Calculated values only: mean nearest-neighbour distance, density and density of states near the Fermi level of 11 crystals that contain phosphorus, obtained with VASP at the r2SCAN+rVV10 level.

```
crystal     structure  mean nearest-neighbour distance (Å)  density (g/cm³)  DOS within 0.2 eV of the Fermi level (states/eV per atom)
Ta2ReMoP4        Pmm2                                 2.46           10.724                                                       0.48
PtP2            P-3m1                                 2.46            9.599                                                       0.35
In2PN           P-3m1                                 2.49            6.855                                                       0.34
Ga2PN           P-3m1                                 2.28            5.926                                                       0.31
FeCoPBr          Pmm2                                 2.19            5.445                                                       0.64
NbIn3P2Cl2       Fmm2                                 2.54            4.835                                                       0.10
GaBPN            P3m1                                 2.03            3.951                                                       0.14
B2PN            P-3m1                                 1.92            3.575                                                       0.27
Al2PN           P-3m1                                 2.20            3.550                                                       0.28
AlP2N3           Fmm2                                 1.71            3.342                                                       0.14
ScBP2           P-3m1                                 2.25            3.248                                                       0.24
```

Of all entries, FeCoPBr has the highest density of states near the Fermi level (0.64 states/eV per atom) and NbIn3P2Cl2 the lowest (0.10 states/eV per atom). Crystals with a higher density of states near the Fermi level mostly have a higher density as well, though not in every case. Not every pair fits. Al2PN has 0.28 states/eV per atom for the density of states near the Fermi level and NbIn3P2Cl2 has 0.10 states/eV per atom, but the density of Al2PN (3.550 g/cm³) is lower than that of NbIn3P2Cl2 (4.835 g/cm³). Here too the tendency breaks down. With 0.64 states/eV per atom, FeCoPBr has a higher density of states near the Fermi level than PtP2 (0.35 states/eV per atom). Its density of 5.445 g/cm³ is nonetheless lower than the 9.599 g/cm³ found for PtP2.